Calculated values of minimum optical phonon frequency, mean nearest-neighbour distance and density for crystals that contain oxygen

The following table gives calculated values of the minimum optical phonon frequency, mean nearest-neighbour distance and density for 9 crystals that contain oxygen. All calculations were carried out with MACE-MPA-0 in MACE.

| crystal | structure | min. optical phonon at Γ (cm⁻¹) | mean nearest-neighbour distance (Å) | density (g/cm³) |
|---|---|---|---|---|
| Cr2InAgO8 | I-4 | -60.86 | 1.790 | 5.097 |
| Li7AuO4 | R-3m | -116.18 | 1.852 | 3.220 |
| Li8IrO6 | P6_3cm | -53.97 | 1.952 | 3.792 |
| Sc2TaNbO8 | Pnc2 | 72.23 | 1.981 | 5.724 |
| Li2NbCuO4 | P-6m2 | 49.05 | 1.992 | 4.139 |
| Sr2LaIrO6 | R-3 | 79.51 | 2.141 | 6.592 |
| Ba2TiTaO6 | Fm-3m | 117.03 | 2.215 | 7.237 |
| Y3ScO | Pm-3m | 110.86 | 2.650 | 4.641 |
| Rb3K3Ag2O2 | Pmmm | 32.09 | 2.940 | 3.140 |

The values of the minimum optical phonon frequency spanned the range between Li7AuO4, with -116.18 cm⁻¹, and Ba2TiTaO6, with 117.03 cm⁻¹. Crystals with a higher minimum optical phonon frequency tended to have a larger mean nearest-neighbour distance as well. This did not hold for Sr2LaIrO6 and Rb3K3Ag2O2. The minimum optical phonon frequency of Sr2LaIrO6 was higher (79.51 cm⁻¹ against 32.09 cm⁻¹), while its mean nearest-neighbour distance was smaller (2.141 Å against 2.940 Å). Crystals that contain lithium, of which there were 3, had a mean minimum optical phonon frequency of -40.37 cm⁻¹, compared with 58.48 cm⁻¹ for all others.

Negative values in the phonon table were read as imaginary frequencies. Where one appeared, the structure was taken to be unstable in the form considered.